Below, 12 crystals of space group Pmmm are listed together with their bulk modulus, shear modulus and mean nearest-neighbour distance. All values were computed in SevenNet 0.13.0 with SevenNet-0.

| crystal | bulk modulus (GPa) | shear modulus (GPa) | mean nearest-neighbour distance (Å) |
|---|---|---|---|
| Ti2SiSnO8 | 216.50 | 98.55 | 1.9189 |
| IrRu2MoO8 | 253.61 | 61.09 | 1.9878 |
| Ti2NClF2 | 124.22 | 53.87 | 2.0960 |
| BaSrTiNbO6 | 159.81 | 78.76 | 2.1906 |
| NiPt3S4 | 115.79 | 21.05 | 2.2840 |
| MnCoNi5Pt | 191.69 | 57.73 | 2.4770 |
| Fe2CoPt | 147.35 | 51.44 | 2.5334 |
| FeCoNiPt | 110.41 | 42.75 | 2.5573 |
| MnInNiRh | 143.44 | 33.47 | 2.6803 |
| CdPb3S4 | 54.45 | 23.22 | 2.8794 |
| Cs2CdPbBr3Cl3 | 24.81 | 8.72 | 2.9913 |
| Pb4SeS3 | 47.92 | 20.24 | 3.0130 |

Shear modulus and mean nearest-neighbour distance are negatively correlated in this set: crystals whose shear modulus is higher mostly have a smaller mean nearest-neighbour distance. Compared with NiPt3S4, FeCoNiPt combines a higher shear modulus (42.75 GPa versus 21.05 GPa) with a larger mean nearest-neighbour distance (2.5573 Å versus 2.2840 Å), contrary to the tendency stated above. No crystal in the table exceeds the mean nearest-neighbour distance of Pb4SeS3 (3.0130 Å), and none falls below that of Ti2SiSnO8 (1.9189 Å).